Crystals of space group Pm-3m compared by formation energy and volume per atom

PBE calculations in VASP 6.6.1 gave the formation energy and volume per atom listed here for 11 crystals of space group Pm-3m. The column of mean atomic mass is taken from the formula alone. Measured volumes are usually slightly smaller than those from PBE, so its densities are slightly too low.

| crystal | formation energy (eV/atom) | mean atomic mass (u) | volume per atom (Å³) |
|---|---|---|---|
| MnIn4Ni8Re3 | 0.182 | 96.40 | 14.13 |
| Ag8SeS3 | 0.003 | 86.51 | 20.69 |
| MnInNi2 | −0.080 | 71.79 | 13.96 |
| TmFeGe3 | −0.276 | 88.53 | 16.71 |
| ScCo3C | −0.322 | 46.75 | 11.04 |
| Co3NiSi8 | −0.462 | 38.35 | 12.90 |
| Sc4C3N | −0.605 | 28.73 | 12.53 |
| SrCd3Se4 | −0.807 | 92.59 | 25.83 |
| Rb8Se3S | −1.051 | 79.39 | 43.46 |
| MgCd3O4 | −1.352 | 53.19 | 12.91 |
| Sr4S3O | −2.152 | 57.83 | 25.75 |

Crystals with a higher mean atomic mass mostly have a larger volume per atom as well. The trend fails for MnIn4Ni8Re3 against Rb8Se3S. With the higher mean atomic mass (96.40 u against 79.39 u), MnIn4Ni8Re3 has the smaller volume per atom (14.13 Å³ against 43.46 Å³).